Using the unnamed code, the transverse speed of sound, density of states near the Fermi level and product of resistivity and mean free path of 7 crystals of space group F-43m were calculated with PBEsol. The results are set out in the table below.

\begin{tabular}{lrrr}
\hline
crystal & transverse speed of sound (km/s) & DOS within 0.2 eV of the Fermi level (states/eV per atom) & resistivity × mean free path (×10⁻¹⁶ Ω m²) \\
\hline
ZrHfAl4 & 4.03 & 0.356 & 57.36 \\
TiNiWMo & 2.59 & 1.249 & 6.83 \\
TiAlIrW & 2.57 & 1.026 & 7.80 \\
InCu4Ag & 2.14 & 0.378 & 9.20 \\
Ti2TaW & 2.06 & 1.762 & 4.54 \\
InCu4Au & 1.94 & 0.378 & 9.20 \\
GaAgPtRu & 1.88 & 0.931 & 7.95 \\
\hline
\end{tabular}

Ordering the crystals by transverse speed of sound does not bring any evident order to their product of resistivity and mean free path. The highest transverse speed of sound in the table belongs to ZrHfAl4, at 4.03 km/s, and the lowest to GaAgPtRu, at 1.88 km/s.